### Crystals that contain sulfur: calculated bulk modulus and Poisson's ratio

Using GFN1-xTB within tblite, we calculated the bulk modulus and Poisson's ratio of 11 crystals that contain sulfur. The results are collected in the table.

```
crystal           bulk modulus (GPa)  Poisson's ratio
TaW3S8 (Pmm2)                     63            0.278
WS2 (R3m)                         62            0.243
TaW2MoS8 (P-6m2)                  60            0.294
Zr2HfWS8 (C2/m)                   24            0.281
Nb5S4 (I4/m)                      63            0.286
TaWMo2Se3S5 (Pm)                  54            0.274
Nb2Mo2SeS5 (Pm)                   71            0.237
W3MoSe2S6 (Imm2)                  58            0.248
WS2 (P6_3/mmc)                    63            0.256
ZrS2 (fluorite)                   80            0.338
ReW3Se6S2 (Pm)                    53            0.262
```

No consistent trend connects the Poisson's ratio with the bulk modulus in the present data. For the 4 entries that contain selenium, the mean Poisson's ratio amounts to 0.255, as against 0.282 for the rest. A similar Poisson's ratio does not imply a similar bulk modulus, as the case of TaW3S8 (0.278, 63 GPa) and Zr2HfWS8 (0.281, 24 GPa) shows.